# Results for point defects in crystals that contain aluminium: maximum gap near the Fermi level, change in volume per atom and distance to the site's neighbours

For each of 8 point defects in crystals that contain aluminium, the table gives the maximum gap near the Fermi level, change in volume per atom and distance to the site's neighbours as calculated with r2SCAN in the unnamed plane-wave code.

```
crystal      crystal structure                      defect  max. gap near the Fermi level (eV)  change in volume (%)  mean distance to neighbours (Å)
AlAgTe2                  I-42d   S-doped, cell of 32 atoms                                1.67                  −2.2                            2.464
YAl4N5                    C2/m  Hf-doped, cell of 60 atoms                                2.20                   1.8                            2.170
AlAgS2                    P3m1  Hg-doped, cell of 36 atoms                                1.77                   2.2                            2.658
Al2SbAs                     Cm                    8.33% Ge                                0.36                   0.6                            2.663
Al2In2Sb3As                 Pm  Te-doped, cell of 32 atoms                                0.50                   2.5                            2.853
InAlN2                   I-42d  Zr-doped, cell of 32 atoms                                1.97                   0.9                            2.094
ScAlInN3                 P-3m1  Hf-doped, cell of 48 atoms                                2.03                   0.3                            2.210
GaAl3As4                  Amm2  Sn-doped, cell of 64 atoms                                1.32                   0.8                            2.618
```

Of the crystals in the table, Hf-doped YAl4N5 has the largest maximum gap near the Fermi level, at 2.20 eV, and Al2SbAs with 8.33% Ge has the smallest maximum gap near the Fermi level, at 0.36 eV. Where the maximum gap near the Fermi level is larger, the distance to the site's neighbours is mostly smaller. An exception to this is Hf-doped YAl4N5. Its maximum gap near the Fermi level (2.20 eV) is larger than that of Zr-doped InAlN2 (1.97 eV), yet its distance to the site's neighbours (2.170 Å) is larger than the 2.094 Å of Zr-doped InAlN2. Crystals that contain arsenic (3 of them) average 0.73 eV in maximum gap near the Fermi level, while the others average 1.93 eV.